Calculated maximum gap near the Fermi level and outward shift of the neighbours of point defects in crystals that contain oxygen

This table contains the maximum gap near the Fermi level and outward shift of the neighbours of 9 point defects in crystals that contain oxygen. All values were obtained from calculations with r2SCAN in VASP.

| crystal | crystal structure | defect | max. gap near the Fermi level (eV) | mean outward shift of neighbours (Å) |
|---|---|---|---|---|
| ZrTiPb2O6 | Pmm2 | O vacancy (next to 2 Ti), cell of 29 atoms | 1.49 | 0.20 |
| ZrSeO | P4/nmm | Zr vacancy, cell of 23 atoms | 1.56 | 0.22 |
| ZrSO | P4/nmm | Zr vacancy, cell of 23 atoms | 1.85 | 0.18 |
| Mg5ZnO6 | Cmmm | O vacancy (site 4 of 4), cell of 23 atoms | 1.99 | -0.04 |
| CuAgPO4 | P2_1/c | Ag vacancy, cell of 27 atoms | 2.44 | 0.04 |
| SiGeSn2O8 | C2 | Si-on-Sn antisite, cell of 24 atoms | 3.60 | -0.32 |
| SrSiO3 | cubic perovskite | Sr vacancy, cell of 39 atoms | 3.67 | 0.01 |
| Mg2ZnO3 | P-3m1 | Zn vacancy, cell of 23 atoms | 4.18 | 0.08 |
| NaHO | Pbcm | O vacancy, cell of 23 atoms | 4.69 | -1.04 |

The outward shift of the neighbours and the maximum gap near the Fermi level tend to move in opposite directions: crystals with a larger outward shift of the neighbours mostly show a smaller maximum gap near the Fermi level. The Zn vacancy in Mg2ZnO3 departs from this tendency: its outward shift of the neighbours is larger than that of the O vacancy in Mg5ZnO6 (0.08 Å against -0.04 Å), yet its maximum gap near the Fermi level is larger (4.18 eV against 1.99 eV).